**Crystals that contain mercury and their calculated mean nearest-neighbour distance and density**

Calculations with Stillinger-Weber in LAMMPS 22 Jul 2025 supply the mean nearest-neighbour distance and density of 14 crystals that contain mercury, and these values make up the table below. The column of mean atomic masses is derived from the formulas and not from the calculations.

| crystal | structure | mean nearest-neighbour distance (Å) | mean atomic mass (u) | density (g/cm³) |
|---|---|---|---|---|
| Zn3HgS4 | P3m1 | 2.36 | 65.6 | 5.2 |
| ZnCd2HgS4 | Amm2 | 2.44 | 77.4 | 5.4 |
| Zn5HgSe6 | P3m1 | 2.46 | 83.4 | 5.9 |
| Cd3HgS4 | P3m1 | 2.53 | 83.3 | 5.6 |
| Cd5HgSeS5 | P3m1 | 2.53 | 83.5 | 5.5 |
| HgS | R3m | 2.54 | 116.3 | 7.7 |
| Hg3SeS2 | Cc | 2.55 | 124.1 | 7.9 |
| Cd5HgSe3S3 | P3m1 | 2.56 | 91.3 | 5.8 |
| Zn5HgTe4Se2 | P3m1 | 2.56 | 99.7 | 6.1 |
| Zn2HgTe2Se | I-4m2 | 2.59 | 110.9 | 6.6 |
| Hg5Se4S | I-4m2 | 2.61 | 135.1 | 8.2 |
| ZnCdHg4Te3Se3 | Cm | 2.64 | 133.3 | 7.4 |
| Cd4HgTeSe4 | Cm | 2.64 | 109.4 | 6.3 |
| Cd2Hg2Te3Se | Cm | 2.71 | 136.0 | 7.0 |

On the whole, crystals with a higher mean atomic mass also have a larger mean nearest-neighbour distance. Consider, as a counterexample, Hg3SeS2 and Cd4HgTeSe4. The mean atomic mass is 124.1 u for Hg3SeS2 and 109.4 u for Cd4HgTeSe4, whereas the mean nearest-neighbour distance is 2.55 Å and 2.64 Å, so the mean nearest-neighbour distance of Hg3SeS2 is smaller despite its higher mean atomic mass. A further exception should be recorded. Of HgS and Cd5HgSe3S3, it is HgS that has the higher mean atomic mass (116.3 u, compared with 91.3 u for Cd5HgSe3S3). Nevertheless, its mean nearest-neighbour distance is smaller, with 2.54 Å for HgS and 2.56 Å for Cd5HgSe3S3. The mean nearest-neighbour distance ranges from 2.36 Å for Zn3HgS4 to 2.71 Å for Cd2Hg2Te3Se.